## Computed values for crystals that contain lanthanum: density and net spin moment per atom

The table lists the density and net spin moment per atom of 7 crystals that contain lanthanum. The values were calculated with r2SCAN in the unnamed code.

| crystal | density (g/cm³) | net moment per atom (μB) |
|---|---|---|
| La2ScTiO6 (I4/m) | 6.1 | 0.097 |
| La2ScFeO6 (R-3) | 6.2 | 0.500 |
| La3GdPt4Bi4 (P-43m) | 11.1 | 0.586 |
| LaFe2BiO6 (R3) | 7.4 | 1.000 |
| Ba2LaRuO6 (P-1) | 6.5 | 0.300 |
| La2Mn2Se2O3 (I4/mmm) | 6.1 | 0.000 |
| La2TiNiO6 (Fm-3m) | 6.7 | 0.200 |

The table shows a tendency. The larger the net spin moment per atom, the higher the density, in most cases. La2ScFeO6 goes against this tendency when set beside La2TiNiO6. Its net spin moment per atom is larger (0.500 μB against 0.200 μB). Its density is lower (6.2 g/cm³ against 6.7 g/cm³).